### Table of electron affinity, ionisation energy and surface energy relative to the bulk and H2 for films with (010) faces

Below are calculated electron affinity, ionisation energy and surface energy relative to the bulk and H2 for 11 films with (010) faces. The values come from PBEsol calculations run in VASP 6.6.1.

| crystal | crystal structure | film | electron affinity (eV) | ionisation energy (eV) | surface energy against bulk and H2 (J/m²) |
|---|---|---|---|---|---|
| Si7Sn(010) | Cmm2 | 14.3 Å, H-capped | 4.005 | 4.303 | 0.382 |
| SiSn(010) | Cm | 4.2 Å, H-capped | 3.172 | 4.925 | 0.264 |
| Si3Sn(010) | Fmm2 | 14.4 Å, H-capped | 3.941 | 4.355 | 0.311 |
| Si5Sn(010) | Imm2 | 5.9 Å, H-capped | 3.298 | 4.340 | 0.181 |
| SiGe2Sn(010) | Fmm2 | 4.9 Å, H-capped | 3.669 | 4.978 | 0.409 |
| Si3Ge2Sn(010) | Imm2 | 4.0 Å, H-capped | 3.288 | 4.742 | 0.243 |
| Si2Sn(010) | Imm2 | 18.4 Å, H-capped | 3.974 | 4.380 | 0.323 |
| SiGe4Sn(010) | Imm2 | 6.2 Å, H-capped | 3.516 | 4.466 | 0.314 |
| SiGe3Sn2(010) | Cm | 6.3 Å, H-capped | 3.446 | 4.671 | 0.337 |
| Ge5Sn(010) | Imm2 | 6.2 Å, H-capped | 3.779 | 4.327 | 0.335 |
| SiGe(010) | Cm | 3.9 Å, H-capped | 3.026 | 4.977 | 0.235 |

Where the surface energy relative to the bulk and H2 is higher, the electron affinity is usually larger too. Compare SiGe3Sn2(010) and Si3Sn(010): surface energy relative to the bulk and H2 0.337 J/m² and 0.311 J/m², electron affinity 3.446 eV and 3.941 eV. Despite the higher surface energy relative to the bulk and H2, SiGe3Sn2(010) has the smaller electron affinity. In the table, Si5Sn(010) has the lowest surface energy relative to the bulk and H2, 0.181 J/m², and SiGe2Sn(010) the highest, 0.409 J/m².